# Data set: volume per atom and density of crystals of four elements

The table below gives calculated volume per atom and density for 13 crystals of four elements, obtained with MACE-MPA-0 as implemented in MACE 0.3.16. Unlike the other columns, the mean atomic mass comes straight from the composition and involves no calculation of the crystal.

```
crystal      structure  volume per atom (Å³)  mean atomic mass (u)  density (g/cm³)
Ag2GePbTe4        Ama2                 31.97                 125.7              6.5
Mg5HgTe5S           Cm                 32.98                  82.7              4.2
GaInBN3             Cm                 10.57                  39.6              6.2
AlIn7AsP7           Pm                 26.17                  70.2              4.5
Li2TaNbO6         P4/m                 11.72                  38.4              5.4
LiAg3Ir2O6        C2/m                 13.10                  67.6              8.6
Cs4Bi2AsCl3         Cm                 49.09                 113.1              3.8
Zr4NiPt3Ge4        R3m                 19.19                 108.3              9.4
Mg2CrMoO8        I-4m2                 12.48                  27.0              3.6
SrEuTi2O6        I-42m                 12.23                  43.1              5.9
SrCaTa2O6       P4/mmm                 13.19                  58.6              7.4
TaBiP2O10           Pm                 13.65                  43.7              5.3
ZrTi2NbSi8        Amm2                 15.07                  42.0              4.6
```

Sorting the table by volume per atom shows that the mean atomic mass is mostly higher where the volume per atom is larger, though not in every case. The trend does not hold for ZrTi2NbSi8 and LiAg3Ir2O6. Although ZrTi2NbSi8 has the larger volume per atom of the two (15.07 Å³ versus 13.10 Å³), its mean atomic mass of 42.0 u is lower than that of LiAg3Ir2O6 (67.6 u). At 49.09 Å³, the volume per atom of Cs4Bi2AsCl3 is the largest in the table, whereas that of GaInBN3, at 10.57 Å³, is the smallest.

Calculations of this kind cannot tell whether every crystal listed here can be made. Some are known only as theoretical structures.